For this part of the report, 8 crystals of three elements were calculated with BEEF-vdW in VASP, and their volume per atom, net spin moment per atom and density are given in the table. The mean atomic mass followed from the formula and was therefore not one of the calculated results.

```
crystal	structure	volume per atom (Å³)	net moment per atom (μB)	mean atomic mass (u)	density (g/cm³)
TiNiO3	R-3	10.39	0.4	30.9	4.940
TiCrN2	P4/mmm	9.32	0.6	32.0	5.694
SrRuO3	I4/mcm	12.65	0.4	47.3	6.213
CoSnO3	R-3	11.89	0.6	45.1	6.301
Al7Co5Pt2	P2/m	12.63	0.2	62.4	8.204
GaFe2Co	F-43m	11.93	1.4	60.1	8.366
MnGa4Ir3	Im-3m	14.06	0.1	113.8	13.441
Fe2PdPt5	I4/mmm	15.16	1.1	149.2	16.343
```

I found that a higher mean atomic mass usually went together with a higher density. The trend was broken by SrRuO3 and CoSnO3: although the mean atomic mass of SrRuO3 (47.3 u) was higher than that of CoSnO3 (45.1 u), its density (6.213 g/cm³) was lower than that of CoSnO3 (6.301 g/cm³).

For the 3 crystals that contain oxygen, the mean density came to 5.818 g/cm³, compared with 10.410 g/cm³ for all the others. The highest density in the table was found for Fe2PdPt5, at 16.343 g/cm³, while the lowest density was that of TiNiO3, at 4.940 g/cm³.